The table lists net spin moment per atom, density of states near the Fermi level and maximum atomic orbital moment for 6 films that contain titanium. All values were calculated with PBEsol+SOC in VASP. The crystal structures were relaxed beforehand with PBEsol.

| crystal | crystal structure | film | net moment per atom (μB) | DOS within 0.2 eV of the Fermi level (states/eV per atom) | max. orbital moment of an atom (μB) |
|---|---|---|---|---|---|
| TiNbCo(001) | – | 10 Å, Nb at the surface | 0.41 | 1.340 | 0.039 |
| Ti2Co3Pt15(111) | – | 11 Å, Ti at the surface | 0.40 | 1.375 | 0.091 |
| Ti2Co(100) | I4/mmm | 11.8 Å | 0.16 | 1.169 | 0.041 |
| TiVCo(001) | – | 10 Å, V at the surface | 0.83 | 1.466 | 0.016 |
| TiCoGe(10-10) | P-62m | 5.3 Å | 0.13 | 1.119 | 0.055 |
| ZrTiCo(001) | – | 10 Å, Zr at the surface | 0.54 | 1.125 | 0.038 |

The maximum atomic orbital moment ranges from 0.016 μB for TiVCo(001) to 0.091 μB for Ti2Co3Pt15(111). As a rule, where the maximum atomic orbital moment is larger, the net spin moment per atom is smaller. The tendency does not always hold. For Ti2Co3Pt15(111), the maximum atomic orbital moment is larger than for Ti2Co(100) (0.091 μB against 0.041 μB), and still its net spin moment per atom is larger (0.40 μB against 0.16 μB).